# The substitution energy and change in volume per atom of gallium-doped crystals that contain sulfur

The following table gives calculated values for 9 gallium-doped crystals that contain sulfur: the substitution energy and change in volume per atom, obtained with SevenNet-0 in SevenNet.

```
crystal      crystal structure                      defect  substitution energy (eV)  change in volume (%)
Zn3Hg2Se3S2                R3m  Ga-doped, cell of 30 atoms                      −1.2                  −1.1
Cu2ZnSnS4                  I-4  Ga-doped, cell of 32 atoms                      −0.8                  −1.6
Li2ZnSnS4                  I-4  Ga-doped, cell of 32 atoms                      −0.2                  −1.3
Sn4SeS7                    R3m  Ga-doped, cell of 24 atoms                       0.1                  −2.0
MgZn2CdS4                  R3m  Ga-doped, cell of 32 atoms                       0.3                   0.1
ZnCr2S4                 spinel  Ga-doped, cell of 28 atoms                       0.3                   0.5
CdPb2SeS2                 P3m1  Ga-doped, cell of 24 atoms                       0.3                   0.3
MgCdS2                    R-3m  Ga-doped, cell of 28 atoms                       0.5                  −0.9
Co9S8                    Fm-3m  Ga-doped, cell of 34 atoms                       1.1                   1.6
```

The substitution energy mostly follows the change in volume per atom: crystals with a larger change in volume per atom generally show a higher substitution energy. Not every pair follows the tendency. Ga-doped Zn3Hg2Se3S2 has the larger change in volume per atom (−1.1 %, compared with −2.0 % for Ga-doped Sn4SeS7), yet its substitution energy is lower (−1.2 eV, compared with 0.1 eV).

Another case is Ga-doped ZnCr2S4 against Ga-doped MgCdS2. With 0.5 %, Ga-doped ZnCr2S4 has a larger change in volume per atom than Ga-doped MgCdS2, which has −0.9 %. Even so, the substitution energy of Ga-doped ZnCr2S4, 0.3 eV, is lower than that of Ga-doped MgCdS2, 0.5 eV. A mean change in volume per atom of −1.6 % is found for the 3 crystals that contain tin, against 0.1 % for the remaining ones. No crystal in the table has a change in volume per atom above that of Ga-doped Co9S8, which is 1.6 %, and none has one below that of Ga-doped Sn4SeS7, which is −2.0 %. All defects are taken as neutral. Their energies refer to atoms exchanged with the pure elements.